### Calculated change in volume per atom, density of states near the Fermi level and substitution energy for silver-doped crystals

We consider 13 silver-doped crystals. Their change in volume per atom, density of states near the Fermi level and substitution energy were calculated with VASP at the PBEsol level and are listed below.

```
crystal       crystal structure                                                               defect  change in volume (%)  DOS within 0.4 eV of the Fermi level (states/eV per atom)  substitution energy (eV)
PtRu                     P4/mmm  Ag-doped, −1.6% biaxial strain in the (001) plane, cell of 32 atoms                   0.6                                                        1.2                       0.3
LiCdPt6                  P4/mmm                                           Ag-doped, cell of 32 atoms                  -0.5                                                        0.7                       0.7
ZrTi2PtSi4                   Pm                                           Ag-doped, cell of 32 atoms                   1.8                                                        0.6                       1.5
LaInAu                    P-62m                                           Ag-doped, cell of 27 atoms                   0.1                                                        0.6                       0.8
TiFe                  CsCl type                                           Ag-doped, cell of 32 atoms                   2.2                                                        0.5                       2.3
SrPdPtAs2                  Cmme                                           Ag-doped, cell of 30 atoms                   0.8                                                        0.5                       1.1
Li2InNi                   F-43m                                           Ag-doped, cell of 32 atoms                   0.3                                                        0.5                       0.0
FePdSi4                    R-3m                                           Ag-doped, cell of 24 atoms                   1.2                                                        0.4                       2.0
CoNi3Si8                   Cmmm                                           Ag-doped, cell of 24 atoms                   4.5                                                        0.3                       3.5
Cs4Au7Sn2                  R-3m                                           Ag-doped, cell of 26 atoms                   0.3                                                        0.3                       0.4
HfTiB4                   P6/mmm                                           Ag-doped, cell of 24 atoms                   2.5                                                        0.2                       6.6
NaZnSb                   P4/nmm                                           Ag-doped, cell of 24 atoms                  -0.1                                                        0.2                       0.0
Ba2LaTaCu2O8             P4/mmm                                           Ag-doped, cell of 28 atoms                   1.9                                                        0.1                       1.1
```

A mean substitution energy of 3.5 eV is found for the 3 crystals that contain titanium, compared with 1.0 eV for the rest. As the substitution energy increases, the change in volume per atom mostly increases too. Compare Ag-doped LiCdPt6 with Ag-doped Li2InNi. The substitution energy is higher for Ag-doped LiCdPt6 (0.7 eV, against 0.0 eV), while the change in volume per atom of Ag-doped LiCdPt6 is smaller (-0.5 %, against 0.3 %).

The defects are neutral, and their energies refer to atoms exchanged with the pure elements.